Calculated density and mean nearest-neighbour distance across crystals of space group P-3m1 that contain tellurium

For 10 crystals of space group P-3m1 that contain tellurium, the table gives the density and mean nearest-neighbour distance that MACE 0.3.16 yields at the MACE-MPA-0 level. The formula alone fixes the mean atomic mass, so the calculations do not affect it.

```
crystal	density (g/cm³)	mean nearest-neighbour distance (Å)	mean atomic mass (u)
GeSn2Te3	6.2	3.1090	115.5
AlAuTe2	7.9	2.9138	119.8
Sn3Te2S	5.9	3.0761	107.2
CdSnPb4Te6	7.5	3.2030	152.1
Sr2NbSbTe6	5.5	3.0103	115.6
LiTiTe2	5.4	2.8489	77.5
HgSnPb4Te6	7.8	3.1942	159.5
ZnSnPb4Te6	7.5	3.1663	148.2
PtSn3Te8	7.3	2.8631	131.0
Cr5Te8	6.3	2.7366	98.5
```

Crystals with a larger mean nearest-neighbour distance mostly have a higher mean atomic mass as well. One exception involves GeSn2Te3 and PtSn3Te8. The mean nearest-neighbour distance of GeSn2Te3 is larger (3.1090 Å against 2.8631 Å), but its mean atomic mass is lower (115.5 u against 131.0 u). A similar exception appears for Sn3Te2S and AlAuTe2: the mean nearest-neighbour distance of Sn3Te2S is larger than that of AlAuTe2 (3.0761 Å against 2.9138 Å), but the mean atomic mass of Sn3Te2S is lower (107.2 u against 119.8 u). The mean nearest-neighbour distance in the series ZnSnPb4Te6 3.1663 Å, CdSnPb4Te6 3.2030 Å, HgSnPb4Te6 3.1942 Å rises at some steps and falls at others. Compare LiTiTe2 and PtSn3Te8: the mean nearest-neighbour distance is almost equal (2.8489 Å, 2.8631 Å), whereas the mean atomic mass differs clearly (77.5 u, 131.0 u).